# Computed formation energy and volume per atom of crystals of space group C2/m

The following table collects the calculated formation energy and volume per atom of 9 crystals of space group C2/m. The calculations were carried out in VASP at the LDA level. No calculation enters the mean atomic mass, which is given by the formula of each crystal.

```
crystal   formation energy (eV/atom)  mean atomic mass (u)  volume per atom (Å³)
HfTi5N6                      −2.1785                    42                   9.5
TiIr3O8                      −1.7227                    63                  10.4
Y6AlInN8                     −1.6989                    49                  13.1
TaMo3N2                      −0.7339                    83                  11.9
TiNbSi4                      −0.5801                    42                  14.1
TiTa2Al9                     −0.3706                    54                  15.3
RuWSi4                       −0.3633                    66                  13.0
Al8Co3                       −0.2998                    36                  12.8
FeCoNi                        0.0223                    58                  10.0
```

The largest volume per atom in the table belongs to TiTa2Al9, with 15.3 Å³, and the smallest to HfTi5N6, with 9.5 Å³. The formation energy gives no reliable indication of the volume per atom in this set. A mean volume per atom of 13.7 Å³ is found for the 3 crystals that contain aluminium, and one of 11.5 Å³ for the rest.